Calculated with MACE-MPA-0 in MACE, the mean nearest-neighbour distance and density of 13 crystals that contain molybdenum are summarized in the following table. Mean atomic masses were taken from the formulas and are not results of the calculations.

\begin{tabular}{lrrr}
\hline
crystal & mean nearest-neighbour distance (Å) & mean atomic mass (u) & density (g/cm³) \\
\hline
RuWMoO8 (Cm) & 1.8765 & 46 & 5.497 \\
WMoO5 (I4mm) & 1.8921 & 51 & 4.528 \\
MoTe2O9 (Cmmm) & 1.9255 & 41 & 4.532 \\
CrMoN2 (Pmm2) & 2.0905 & 44 & 8.029 \\
CrW2MoN4 (P-6m2) & 2.1358 & 71 & 12.277 \\
MgMoPb2O6 (Fm-3m) & 2.1414 & 63 & 8.028 \\
Ni2Pt2MoSi4 (P3m1) & 2.3822 & 80 & 8.750 \\
TaNbCo8Mo2 (P3m1) & 2.4691 & 78 & 10.368 \\
TiTaAl9Mo (Fmm2) & 2.6560 & 47 & 5.179 \\
CuMo2 (P-3m1) & 2.6964 & 85 & 9.480 \\
IrMo (Pmma) & 2.7190 & 144 & 16.078 \\
W2Mo5 (C2/m) & 2.7327 & 121 & 12.740 \\
TaMo (P4/mmm) & 2.7872 & 138 & 13.555 \\
\hline
\end{tabular}

At 16.078 g/cm³, the density of IrMo is the highest in the table. That of WMoO5, 4.528 g/cm³, is the lowest. With few exceptions, the density is higher where the mean atomic mass is higher. Exceptions do occur. WMoO5 has a higher mean atomic mass than CrMoN2 (51 u against 44 u), yet its density is lower (4.528 g/cm³ against 8.029 g/cm³). Although its atoms are heavier, WMoO5 is the less dense of the two because they take up more room: 18.8 Å³ per atom against 9.1 Å³ for CrMoN2. Since density is mean atomic mass over volume per atom, the larger volume outweighs the higher mass. A mean density of 5.646 g/cm³ is found for the 4 crystals that contain oxygen, and one of 10.717 g/cm³ for all others.